## Crystals with the rock-salt structure: effective electron mass and longitudinal speed of sound

The table lists the effective electron mass and longitudinal speed of sound of 7 crystals with the rock-salt structure, all calculated with PBE in SIESTA 5.4.2.

| crystal | electron mass (mₑ) | longitudinal speed of sound (km/s) |
|---|---|---|
| RbF | 0.48 | 3.753 |
| SrSe | 0.36 | 4.222 |
| LiH | 0.29 | 10.755 |
| LiCl | 0.41 | 5.588 |
| BaS | 0.41 | 4.278 |
| AlN | 0.41 | 11.626 |
| PbS | 0.16 | 3.523 |

RbF shows the largest effective electron mass in the table (0.48 mₑ), PbS the smallest (0.16 mₑ). The longitudinal speed of sound and the effective electron mass show no evident connection here.